# Crystals of space group Pnma that contain oxygen and their calculated formation energy and net spin moment per atom

Listed below are the calculated formation energy and net spin moment per atom of 15 crystals of space group Pnma that contain oxygen. The calculations were done with PBEsol in Quantum ESPRESSO. Unlike the other columns, the mean atomic mass does not come from the calculations but simply from the formula.

```
crystal,formation energy (eV/atom),mean atomic mass (u),net moment per atom (μB)
CrCoO4,-1.47,29,0.13
LiFePO4,-1.99,23,0.57
LiV2O5,-2.42,24,0.12
CaMnO3,-2.40,29,0.60
LiFeNO4,-0.80,20,0.57
SrNiO2,-1.71,45,0.31
NaTi2O4,-2.85,26,0.14
LiMnPO4,-2.16,22,0.71
VInO3,-1.93,43,0.39
LaVO3,-3.02,48,0.40
MnO2,-1.74,29,1.00
LiVPO5,-2.42,21,0.12
LiFeAsO4,-1.39,29,0.57
TiFeO3,-2.20,30,0.80
VAlO3,-2.57,25,0.40
```

In this table, the formation energy and the net spin moment per atom show no clear relation to each other. Among the crystals in the table, LiFeNO4 has the highest formation energy (-0.80 eV/atom) and LaVO3 has the lowest formation energy (-3.02 eV/atom).

The mean formation energy is -1.59 eV/atom for the 4 crystals that contain iron and -2.24 eV/atom for all other entries. SrNiO2 and MnO2 have nearly the same formation energy (-1.71 eV/atom and -1.74 eV/atom), but their net spin moment per atom differs clearly: 0.31 μB for SrNiO2 and 1.00 μB for MnO2.